**Mean nearest-neighbour distance and ionisation energy for a set of films with (100) faces that contain oxygen**

Each of the 10 films with (100) faces that contain oxygen below was calculated with PBEsol in CP2K, and the table gives the resulting mean nearest-neighbour distance and ionisation energy.

```
crystal            crystal structure                    film  mean nearest-neighbour distance (Å)  ionisation energy (eV)
SiO2(100)                   P4_12_12                   7.5 Å                                1.630                    8.16
VAlO4(100)                     I-4m2                   7.4 Å                                1.761                    7.80
HfGeO4(100)                     Cmmm                  12.9 Å                                1.918                    7.86
HfO2(100)                   P4_2/nmc                  10.7 Å                                2.009                    5.78
HfSnO4(100)                     Cmmm                  13.5 Å                                2.028                    7.50
Sr2TiO4(100)                  I4/mmm                   3.9 Å                                2.047                    4.21
La2Zn2SbPO2(100)                   –   8 Å, P at the surface                                2.376                    2.70
La2Zn2SbAsO2(100)                  –  8 Å, As at the surface                                2.408                    2.77
LaZnSbO(100)                       –  8 Å, Sb at the surface                                2.462                    2.88
La2Zn2BiSbO2(100)                  –  8 Å, Bi at the surface                                2.476                    2.71
```

In most cases a crystal whose mean nearest-neighbour distance is larger than another's has an ionisation energy that is lower. This does not hold for LaZnSbO(100) against La2Zn2SbPO2(100). With 2.462 Å its mean nearest-neighbour distance is larger than the 2.376 Å of La2Zn2SbPO2(100), but its ionisation energy is higher: 2.88 eV compared with 2.70 eV. The ionisation energy is highest for SiO2(100) (8.16 eV) and lowest for La2Zn2SbPO2(100) (2.70 eV).